Crystals that contain zinc and their minimum direct gaps

This table contains 12 crystals that contain zinc. Their minimum direct gaps were computed with WC in Elk. Prior to these calculations, the structures were relaxed with PBE. The mean atomic mass listed in the table is obtained from the formula alone.

| crystal | minimum direct gap (eV) | mean atomic mass (u) |
|---|---|---|
| MgZnO2 (P3m1) | 1.6 | 30 |
| ZnCdSeS (P3m1) | 0.4 | 72 |
| ZnTe (zinc blende) | 1.0 | 96 |
| Zn2SeS (P-4m2) | 1.3 | 60 |
| Mg3Zn2O5 (I4/mmm) | 2.8 | 28 |
| MgZnSe2 (R-3m) | 0.6 | 62 |
| CdZnS2 (P3m1) | 1.2 | 60 |
| ZnCd2SeS2 (P3m1) | 0.5 | 72 |
| ZnCdTe2 (P3m1) | 0.5 | 108 |
| Zn2TeSe (P3m1) | 0.3 | 84 |
| ZnCdSe2 (P3m1) | 0.5 | 84 |
| ZnCd2Te2Se (P3m1) | 0.3 | 104 |

The mean minimum direct gap is 1.7 eV among the 3 crystals that contain magnesium and 0.7 eV among the others. A general tendency is observed for the minimum direct gap to fall as the mean atomic mass rises. The tendency is not followed by ZnTe and ZnCdSeS. Although the mean atomic mass of ZnTe is higher (96 u against 72 u), its minimum direct gap is larger than that of ZnCdSeS (1.0 eV against 0.4 eV).

Whether each of these crystals can actually be made is not established by such calculations. Some of them are known only on paper.